# Crystals that contain iodine: calculated volume per atom and Young's modulus

We report the volume per atom and Young's modulus of 15 crystals that contain iodine, calculated at the PBEsol level with VASP.

| crystal | structure | volume per atom (Å³) | Young's modulus (GPa) |
|---|---|---|---|
| LiS3I | P6_3 | 33.33 | 8.5 |
| CaCdAsI | Pmm2 | 37.25 | 10.9 |
| K2Na2I2O | I4/mmm | 30.37 | 18.6 |
| Cs3I2Br | P4/mmm | 43.36 | 20.0 |
| K4ICl3 | Pm-3m | 34.34 | 21.5 |
| CaI2 | Pnnm | 39.89 | 22.0 |
| Cs2AgBiI5Br | I4mm | 41.25 | 23.1 |
| Na4I3Br | Pm-3m | 31.15 | 24.9 |
| CuAgI2 | P-4m2 | 29.66 | 28.4 |
| CsGeI3 | cubic perovskite | 40.44 | 31.9 |
| Zn6P3IBr2 | P31m | 24.03 | 36.5 |
| Li4IBr3 | Pm-3m | 21.44 | 43.2 |
| Mg3CdI2N2 | Cmm2 | 22.03 | 50.9 |
| BaSrIN | R3m | 28.50 | 56.2 |
| LiIO3 | P6_3 | 12.80 | 67.5 |

Across the table, the volume per atom spans from 12.80 Å³ in LiIO3 up to 43.36 Å³ in Cs3I2Br. On the whole, the data show an inverse tendency, with a lower Young's modulus mostly found alongside a larger volume per atom.

One exception is CsGeI3 relative to K2Na2I2O. The volume per atom is 40.44 Å³ for CsGeI3 and 30.37 Å³ for K2Na2I2O, but the Young's modulus of CsGeI3, 31.9 GPa, is higher than the 18.6 GPa of K2Na2I2O. A mean volume per atom of 41.68 Å³ is obtained for the 3 crystals that contain caesium, as opposed to 28.73 Å³ for the rest of the set.